## Maximum atomic spin moment and density of states near the Fermi level of films that contain oxygen

The values of maximum atomic spin moment and density of states near the Fermi level shown here for 8 films that contain oxygen were obtained from calculations with PBEsol+U, run in VASP. All crystals were first relaxed with PBEsol, and the calculations were then performed on the relaxed structures.

```
crystal            crystal structure                     film  max. spin moment of an atom (μB)  DOS within 0.2 eV of the Fermi level (states/eV per atom)
TiRuO4(100)                     Cmmm                    6.5 Å                             0.268                                                        0.7
Ti3Nb3S2O10(100)                   –   10 Å, S at the surface                             0.879                                                        0.3
Ti3Nb3Se2O10(100)                  –  10 Å, Se at the surface                             0.919                                                        0.3
VO2(100)                           –    9 Å, O at the surface                             1.432                                                        0.2
V2SeO3(100)                        –   9 Å, Se at the surface                             1.498                                                        0.2
NbVO4(010)                      Pmma                    7.8 Å                             1.773                                                        0.3
V2O3(0001)                      R-3c                    9.5 Å                             1.999                                                        0.4
Sr2CrO4(001)                  I4/mmm                   18.8 Å                             2.131                                                        0.4
```

No clear connection between maximum atomic spin moment and density of states near the Fermi level can be seen among these crystals. Of all the entries, Sr2CrO4(001) reaches the largest maximum atomic spin moment and TiRuO4(100) the smallest, with 2.131 μB and 0.268 μB respectively.